### Computed band gaps of crystals of space group P3m1 that contain nitrogen

For 6 crystals of space group P3m1 that contain nitrogen, we calculated the band gaps with PBE+D2 in Quantum ESPRESSO 7.5, and the results are collected below. For the structures, we used geometries relaxed with PBEsol. The mean atomic mass is not a calculated result. It follows directly from the chemical formula.

| crystal | band gap (eV) | mean atomic mass (u) |
|---|---|---|
| GaAlN2 | 2.9 | 31.18 |
| YAlN2 | 1.8 | 35.98 |
| InAlN2 | 1.0 | 42.45 |
| Y2AlInN4 | 1.2 | 46.96 |
| GaBSbN | 0.0 | 54.08 |
| In3SbN2 | 0.0 | 82.37 |

On the whole, crystals with a larger band gap have a lower mean atomic mass, though the trend is not strict. One exception is Y2AlInN4 against InAlN2: Y2AlInN4 has the larger band gap (1.2 eV against 1.0 eV), yet its mean atomic mass is higher, at 46.96 u compared with 42.45 u.